## Shear modulus and maximum zone-centre phonon frequency without LO shift in crystals of three elements

I ran PET-OMAD-S calculations in UPET for 13 crystals of three elements, and the table collects the resulting shear modulus and maximum zone-centre phonon frequency without LO shift.

```
crystal          structure  shear modulus (GPa)  max. phonon at Γ, no LO shift (cm⁻¹)
InAuSn2               P4mm                 6.01                                112.06
Pd2TeSe              P-6m2                13.79                                189.76
Mg5SeS4                R3m                16.15                                393.75
SiGeSn2               C2/m                23.41                                381.80
HfInAg2            Heusler                24.77                                140.61
LuMg6Hf              P-6m2                28.22                                262.06
ZrWN                P4/nmm                52.32                                460.04
Al2PN                 R-3m                54.34                                493.64
CaFe2As2            I4/mmm                62.02                                328.44
Lu3InN               Pm-3m                64.65                                401.55
TiBeSi            P6_3/mmc                80.60                                688.19
SrTiO3    cubic perovskite               112.25                                519.61
WMo2N3               P-3m1               205.16                                630.50
```

- If I sort the table by shear modulus, WMo2N3 comes out on top at 205.16 GPa and InAuSn2 at the bottom at 6.01 GPa.
- Crystals with a higher shear modulus mostly turn out to have a higher maximum zone-centre phonon frequency without LO shift as well.
- LuMg6Hf and Mg5SeS4 break the pattern. With 28.22 GPa, LuMg6Hf has the higher shear modulus (against 16.15 GPa for Mg5SeS4), while its maximum zone-centre phonon frequency without LO shift of 262.06 cm⁻¹ is lower than the 393.75 cm⁻¹ of Mg5SeS4.
- If I separate the 4 crystals that contain nitrogen from the others, their mean shear modulus comes to 94.12 GPa, compared with 40.80 GPa.